### Lattice parameter b and lattice parameter c for a set of crystals of space group Pbcn

Table 1 lists the lattice parameter b and lattice parameter c of 6 crystals of space group Pbcn, calculated at the CHGNet 0.3.0+D3(BJ) level with the chgnet package.

```
crystal	b (Å)	c (Å)
SiO2	5.05	4.5019
GeO2	5.37	4.8234
TiO2	5.53	4.9028
SnO2	5.77	5.2968
In2O3	5.56	5.6459
CO2	6.22	6.1591
```

CO2 shows the largest lattice parameter c in the set, 6.1591 Å, and SiO2 the smallest, 4.5019 Å. Crystals with a larger lattice parameter c tend to have a larger lattice parameter b as well. Exceptions do occur. In2O3 has a larger lattice parameter c than SnO2 (5.6459 Å against 5.2968 Å), yet its lattice parameter b is smaller (5.56 Å against 5.77 Å).